# Computed work function, maximum atomic spin moment and band gap for a set of single layers

Listed below are 7 single layers with their work function, maximum atomic spin moment and band gap, as obtained from rev-vdW-DF2 calculations in VASP. Relaxed structures from PBEsol served as input for the calculations reported here.

| crystal | work function (eV) | max. spin moment of an atom (μB) | band gap (eV) |
|---|---|---|---|
| CrBiS4 | 6.4 | 2.2 | 0.0 |
| CrSbS4 | 6.2 | 2.5 | 0.0 |
| Hf2VS6 | 6.0 | 1.0 | 0.0 |
| CrAsS4 | 6.0 | 2.1 | 0.0 |
| VSe2 | 5.2 | 0.3 | 0.0 |
| NiTe | 4.8 | 0.2 | 0.0 |
| FeTe | 4.4 | 1.8 | 0.0 |

For most crystals in the table, a larger work function is accompanied by a larger maximum atomic spin moment. Against this tendency, the maximum atomic spin moment of VSe2 (0.3 μB) is smaller than that of FeTe (1.8 μB), even though the work function of VSe2 (5.2 eV) is larger than that of FeTe (4.4 eV).